Calculated minimum direct gap, electron affinity and ionisation energy of films with (10-10) faces

The following table holds the minimum direct gap, electron affinity and ionisation energy of 7 films with (10-10) faces. The values come from calculations in the unnamed plane-wave code with HSE06. Before these calculations, all structures had been relaxed with r2SCAN.

| crystal | crystal structure | film | minimum direct gap (eV) | electron affinity (eV) | ionisation energy (eV) |
|---|---|---|---|---|---|
| Sc2InN3(10-10) | P-3m1 | 11.1 Å | 0.919 | 3.178 | 4.015 |
| In6SbAs2P3(10-10) | P31m | 19.5 Å | 1.130 | 4.018 | 5.147 |
| Ge(10-10) | P6_3/mmc | 3.5 Å, H-capped | 2.423 | 2.842 | 5.226 |
| GaIn5N6(10-10) | P31m | 5.2 Å | 1.156 | 4.354 | 5.510 |
| CdCN2(10-10) | R-3m | 6.1 Å | 1.606 | 4.283 | 5.889 |
| AlP(10-10) | wurtzite | 13.4 Å | 2.692 | 3.682 | 6.160 |
| ThNa2F6(10-10) | P-62m | 15.6 Å | 8.619 | 0.835 | 9.348 |

- Of all entries, ThNa2F6(10-10) has the largest minimum direct gap (8.619 eV) and Sc2InN3(10-10) the smallest minimum direct gap (0.919 eV).
- The minimum direct gap and the ionisation energy tend to rise together: where the minimum direct gap is larger, the ionisation energy is mostly higher as well.
- Compared with GaIn5N6(10-10), Ge(10-10) has a larger minimum direct gap (2.423 eV against 1.156 eV) but an ionisation energy that is lower (5.226 eV against 5.510 eV). This pair runs against the tendency.
- A mean minimum direct gap of 1.068 eV is found for the 3 crystals that contain indium, compared with 3.835 eV for the rest.